## Band gap, density and mean nearest-neighbour distance for a set of crystals of space group Cmc2_1

The band gap, density and mean nearest-neighbour distance of 9 crystals of space group Cmc2_1 were obtained from PBEsol calculations run in Quantum ESPRESSO 7.5, and the results are tabulated here.

```
crystal      band gap (eV)  density (g/cm³)  mean nearest-neighbour distance (Å)
Ba2YScSe5            1.298             5.22                               2.8040
Li2La2Si2Ge          0.000             4.85                               2.7058
Al3Sb2P              1.231             3.81                               2.4692
WMo2N3               0.000            11.77                               2.1543
BaFeF4               0.000             4.98                               2.1243
Nb3N2O3              0.000             5.72                               1.9653
HfSi2C3              0.000             6.36                               1.9257
LiGe2N3              2.909             4.85                               1.8661
Al4CO4               3.777             2.71                               1.8076
```

- Where the density was higher, the band gap was usually smaller.
- The tendency did not hold for Ba2YScSe5 and Li2La2Si2Ge. Ba2YScSe5 had a density of 5.22 g/cm³ and a band gap of 1.298 eV, while Li2La2Si2Ge had 4.85 g/cm³ and 0.000 eV, so the higher density came with the larger band gap.
- Averaged over the 3 crystals that contain nitrogen, the density was 7.45 g/cm³. For the rest it was 4.66 g/cm³.
- Of the crystals in the table, WMo2N3 had the highest density, at 11.77 g/cm³, and Al4CO4 the lowest, at 2.71 g/cm³.